7 crystals of space group R-3 that contain lead listed. Their lattice parameter a and band gap were calculated with r2SCAN, run in VASP.

```
crystal     a (Å)  band gap (eV)
LaPb2BiO6    6.29            2.1
CaPbC2O6     5.15            4.6
SnPbB2O6     4.99            4.0
La2TiPbO6    6.09            2.4
SnPbO3       5.45            3.6
Zr3Hf3AlPb   7.89            0.0
CdPbO3       5.70            0.2
```

For lattice parameter a, Zr3Hf3AlPb is at the top with 7.89 Å and SnPbB2O6 at the bottom with 4.99 Å. Band gap and lattice parameter a tend to move in opposite directions here. There are exceptions. Compare LaPb2BiO6 and CdPbO3. LaPb2BiO6 has the larger band gap, 2.1 eV against 0.2 eV. But its lattice parameter a is larger, 6.29 Å against 5.70 Å.